### The mean nearest-neighbour distance and orbital moment of the most magnetic element of crystals that contain germanium

The table below lists the mean nearest-neighbour distance and orbital moment of the most magnetic element of 13 crystals that contain germanium, all calculated with PBEsol in GPAW.

\begin{tabular}{lrr}
\hline
crystal & mean nearest-neighbour distance (Å) & orbital moment of the most magnetic element (μB) \\
\hline
Fe6SiGe2 (P-62m) & 2.366 & 0.0625 \\
Fe6SiGeSn (P-6) & 2.389 & 0.0693 \\
CrCoGe (P6\_3/mmc) & 2.396 & -0.0114 \\
CrNiGe (P6\_3/mmc) & 2.409 & -0.0131 \\
Mn2AlCo4Ge (P4/mmm) & 2.444 & 0.0262 \\
Fe2CoGe (F-43m) & 2.446 & 0.0435 \\
FeGe (P6/mmm) & 2.450 & 0.0546 \\
MnCo2Ge (Heusler) & 2.454 & 0.0279 \\
YFe2Ge2 (I4/mmm) & 2.470 & 0.0290 \\
FeGe2 (I4/mcm) & 2.492 & 0.0250 \\
Fe3Ge (P6\_3/mmc) & 2.493 & 0.0626 \\
MnGe2 (I4/mcm) & 2.513 & 0.0241 \\
Mn3Ge (Cu3Au type) & 2.548 & 0.0231 \\
\hline
\end{tabular}

The orbital moment of the most magnetic element is highest for Fe6SiGeSn (0.0693 μB) and lowest for CrNiGe (-0.0131 μB). We find no clear relation between the orbital moment of the most magnetic element and the mean nearest-neighbour distance in this table. Of the crystals listed, 7 contain iron. Their orbital moment of the most magnetic element averages 0.0495 μB, against 0.0128 μB for the remaining ones.